Results for crystals of four elements: formation energy, transverse speed of sound and longitudinal speed of sound

For 9 crystals of four elements, the formation energy, transverse speed of sound and longitudinal speed of sound were calculated with PET-OMat-S using UPET. The results are tabulated below. The mean atomic mass in the table was not a calculated result but followed from the formula.

| crystal | structure | formation energy (eV/atom) | transverse speed of sound (km/s) | mean atomic mass (u) | longitudinal speed of sound (km/s) |
|---|---|---|---|---|---|
| Zr2TiNiSi4 | Pm | −0.620 | 3.2 | 50.17 | 6.2 |
| Na3SbSe3S | R3m | −0.744 | 1.4 | 57.46 | 2.7 |
| Ti4Co4NiRu | P4/mmm | −0.382 | 3.2 | 58.70 | 6.0 |
| FeCoNiCu | Pmm2 | 0.062 | 2.8 | 59.25 | 5.4 |
| In2Co6CN | Fm-3m | −0.041 | 3.1 | 60.93 | 5.8 |
| Ga4SbAs2P | Pmm2 | −0.282 | 2.7 | 72.68 | 4.6 |
| NbPdW2Si5 | Cm | −0.247 | 2.9 | 78.60 | 5.6 |
| CdHgSeS | I-4m2 | −0.389 | 1.6 | 106.01 | 3.3 |
| CoRuWMo | Pmmm | 0.049 | 2.8 | 109.95 | 5.5 |

A higher longitudinal speed of sound tended to go with a higher transverse speed of sound. The 3 crystals that contain nickel had a mean transverse speed of sound of 3.1 km/s. The others had a mean of 2.4 km/s.